**Calculated volume per atom, density and minimum direct gap of crystals of three elements**

Here we consider 11 crystals of three elements and report their volume per atom, density and minimum direct gap, which were calculated at the SOGGA11 level with VASP. The mean atomic mass listed in the table follows from the formula alone and was not computed.

| crystal | volume per atom (Å³) | density (g/cm³) | mean atomic mass (u) | minimum direct gap (eV) |
|---|---|---|---|---|
| CaTiO3 (I4/mcm) | 11.587 | 3.90 | 27.2 | 2.31 |
| Sr2TiO4 (I4/mmm) | 14.316 | 4.76 | 41.0 | 2.15 |
| GaCuO2 (R-3m) | 11.151 | 6.15 | 41.3 | 1.64 |
| InAlN2 (P-4m2) | 12.795 | 5.51 | 42.5 | 1.29 |
| AgGaS2 (I-42d) | 22.116 | 4.54 | 60.4 | 1.22 |
| AlGa3P4 (Amm2) | 20.367 | 3.67 | 45.0 | 1.04 |
| CuBSe2 (I-42d) | 16.780 | 5.75 | 58.1 | 1.01 |
| Ga3AlAs4 (Amm2) | 22.813 | 4.88 | 67.0 | 0.93 |
| Ga4AsP3 (P-43m) | 20.948 | 4.43 | 55.8 | 0.75 |
| ScGaN2 (P4/nmm) | 10.508 | 5.64 | 35.7 | 0.61 |
| ScAlN2 (P4/nmm) | 9.981 | 4.16 | 25.0 | 0.42 |

On the whole, the volume per atom is larger where the mean atomic mass is higher, although the trend is not strict. Not every pair follows this pattern. Although GaCuO2 has a higher mean atomic mass than CaTiO3, 41.3 u versus 27.2 u, its volume per atom of 11.151 Å³ is smaller than that of CaTiO3, which is 11.587 Å³. At one end of the range stands Ga3AlAs4, with a volume per atom of 22.813 Å³, and at the other ScAlN2, with 9.981 Å³.